# Calculated volume per atom, density of states near the Fermi level and formation energy of crystals of space group P4/mbm

The following table gives the volume per atom, density of states near the Fermi level and formation energy of 10 crystals of space group P4/mbm, as calculated with PBEsol in VASP.

| crystal | volume per atom (Å³) | DOS within 0.2 eV of the Fermi level (states/eV per atom) | formation energy (eV/atom) |
|---|---|---|---|
| Zr2InNi2 | 16.73 | 0.622 | −0.55 |
| SrNbO3 | 12.90 | 0.250 | −2.98 |
| TiNb2Si2 | 15.25 | 0.278 | −0.83 |
| La2MgGe2 | 25.15 | 0.381 | −0.79 |
| Al2Mo3 | 15.01 | 0.835 | 0.05 |
| La2InNi2 | 21.55 | 0.655 | −0.44 |
| Ti2PtSi2 | 14.48 | 0.617 | −0.97 |
| Nb3Ga2 | 16.37 | 0.398 | −0.41 |
| Mo3C2 | 10.79 | 0.621 | 0.18 |
| Nb3B2 | 12.41 | 0.283 | −0.70 |

The formation energy ranged from −2.98 eV/atom for SrNbO3 to 0.18 eV/atom for Mo3C2. In most cases, a higher formation energy was accompanied by a higher density of states near the Fermi level. A comparison of Nb3B2 and Ti2PtSi2 gave a contrary result: Nb3B2 had a higher formation energy (−0.70 eV/atom, against −0.97 eV/atom for Ti2PtSi2), but its density of states near the Fermi level was lower (0.283 states/eV per atom, against 0.617 states/eV per atom). Nb3Ga2 and Zr2InNi2 also departed from the tendency: the formation energy of Nb3Ga2 was higher (−0.41 eV/atom compared with −0.55 eV/atom), but its density of states near the Fermi level (0.398 states/eV per atom) was lower than the density of states near the Fermi level of Zr2InNi2 (0.622 states/eV per atom).